For 14 films with (11-20) faces, the table reports the mean nearest-neighbour distance, surface energy and minimum direct gap, computed at the PBEsol level in the unnamed code.

| crystal | crystal structure | film | mean nearest-neighbour distance (Å) | surface energy (J/m²) | minimum direct gap (eV) |
|---|---|---|---|---|---|
| ZnS(11-20) | P6_3mc | 7.6 Å | 2.260 | 0.50 | 2.6 |
| Al2GaAs3(11-20) | P3m1 | 4.0 Å | 2.394 | 0.63 | 1.9 |
| InBP2(11-20) | R3m | 9.1 Å | 2.084 | 0.18 | 0.5 |
| ZnHgSeS(11-20) | P3m1 | 8.1 Å | 2.391 | 0.20 | 1.3 |
| Cd4As2S(11-20) | P3m1 | 4.4 Å | 2.476 | 0.21 | 1.8 |
| InF3(11-20) | R-3c | 13.5 Å | 2.046 | 0.71 | 2.9 |
| CuSiAsS(11-20) | R3m | 3.8 Å | 2.179 | 0.54 | 1.2 |
| Zn5Te3S2(11-20) | R3m | 6.1 Å | 2.400 | 0.32 | 1.9 |
| RbSrCO3F(11-20) | P-6m2 | 13.2 Å | 1.837 | 0.45 | 3.7 |
| La3YO6(11-20) | P3m1 | 7.7 Å | 2.248 | 1.08 | 2.9 |
| SrBiSbO6(11-20) | P312 | 5.4 Å | 2.001 | 0.98 | 1.3 |
| BaMg2As2(11-20) | P-3m1 | 13.4 Å | 2.768 | 0.74 | 1.3 |
| In2SbAs(11-20) | R3m | 11.2 Å | 2.693 | 0.44 | 0.6 |
| GaCuO2(11-20) | R-3m | 4.5 Å | 1.839 | 1.17 | 0.7 |

Of the crystals listed, RbSrCO3F(11-20) has the largest minimum direct gap (3.7 eV) and InBP2(11-20) the smallest (0.5 eV). No systematic connection between the surface energy and the minimum direct gap is apparent in these data.